Results for crystals that contain potassium: elastic constant C12, refractive index, band gap and effective electron mass

Here we report calculated elastic constant C12, refractive index, band gap and effective electron mass for 9 crystals that contain potassium. All values come from PBEsol calculations run in VASP 6.6.1. These results say nothing about whether every crystal here can be made. Some are known only from calculations.

```
crystal       structure  C12 (GPa)  long-wavelength refractive index  band gap (eV)  electron mass (mₑ)
K3NaTe2O8         P-3m1       21.1                              1.67          2.466                0.53
KLiCdTe2          I-4m2        6.8                              2.52          1.337                0.15
KNaGeF6           F-43m       17.4                              1.38          5.952                0.66
K2MgH2F2         I4/mmm       20.0                              1.59          4.543                0.68
KICl2              R-3m       13.6                              1.87          2.103                0.92
K3NaSe2O6           P-3       26.3                              1.66          4.281                1.36
K4SeS              R-3m       12.4                              1.81          2.155                0.33
KLaHf2O6         P4/mmm       71.2                              2.15          3.416                0.56
K2Te       antifluorite        9.4                              1.88          2.156                0.29
```

Crystals with a higher elastic constant C12 tend to have a larger band gap as well, though not necessarily without exceptions. One exception is given by KLaHf2O6 and KNaGeF6: the elastic constant C12 is higher for KLaHf2O6 (71.2 GPa) than for KNaGeF6 (17.4 GPa), while the band gap is smaller for KLaHf2O6 (3.416 eV) than for KNaGeF6 (5.952 eV).